### Calculated net spin moment per atom and density of states near the Fermi level of crystals that contain gallium

Here 10 crystals that contain gallium are set side by side by their net spin moment per atom and density of states near the Fermi level. Every value was computed with PBE using VASP 6.6.1. The geometry of each crystal came from an earlier relaxation with PBEsol, a method other than the one used for the values here.

```
crystal,structure,net moment per atom (μB),DOS within 0.2 eV of the Fermi level (states/eV per atom)
Mn3Ga2Co3N2,Pmmm,0.193,0.86
CrGa4,Immm,0.371,0.33
Ga2FeS4,P-42m,0.571,0.22
GaFe2BiO6,R3,0.600,0.49
MnGaSe2I,P2/m,0.930,0.29
MnGaSe2Cl,P2/m,0.972,0.18
MnGaCo2,Heusler,1.019,0.53
Mn2GaCo4Si,R-3m,1.125,0.37
Mn2GaCo4Pb,R-3m,1.148,0.46
GaFe3,Cu3Au type,1.717,0.51
```

No consistent relation between the net spin moment per atom and the density of states near the Fermi level emerges from these values. The density of states near the Fermi level spans a range from 0.18 states/eV per atom for MnGaSe2Cl up to 0.86 states/eV per atom for Mn3Ga2Co3N2. Among the 4 entries that contain cobalt, the mean density of states near the Fermi level is 0.56 states/eV per atom, while for the others it is 0.34 states/eV per atom.